**Results for films that contain selenium: electron affinity and ionisation energy**

For 6 films that contain selenium, the electron affinity and ionisation energy were calculated with r2SCAN+D3(BJ)-ATM, using the unnamed code, and are collected in the following table. Structural relaxation had been carried out beforehand with r2SCAN.

| crystal | crystal structure | film | electron affinity (eV) | ionisation energy (eV) |
|---|---|---|---|---|
| Cu2GeSe3(010) | Cc | 17.9 Å | 4.645 | 4.901 |
| HfGeSe(100) | P4/nmm | 7.4 Å | 4.497 | 4.629 |
| Cd3Hg2Se2S3(11-20) | R3m | 8.6 Å | 4.464 | 5.901 |
| MgCd5SeS5(10-10) | P31m | 12.4 Å | 4.102 | 6.367 |
| ZnCdSe2(11-20) | P3m1 | 6.2 Å | 3.728 | 6.094 |
| Zn4SeS3(11-20) | P3m1 | 9.6 Å | 3.324 | 6.199 |

Where the ionisation energy is higher, the electron affinity is mostly smaller. Against this tendency, Cu2GeSe3(010) has a higher ionisation energy than HfGeSe(100) (4.901 eV against 4.629 eV) and still a larger electron affinity (4.645 eV against 4.497 eV).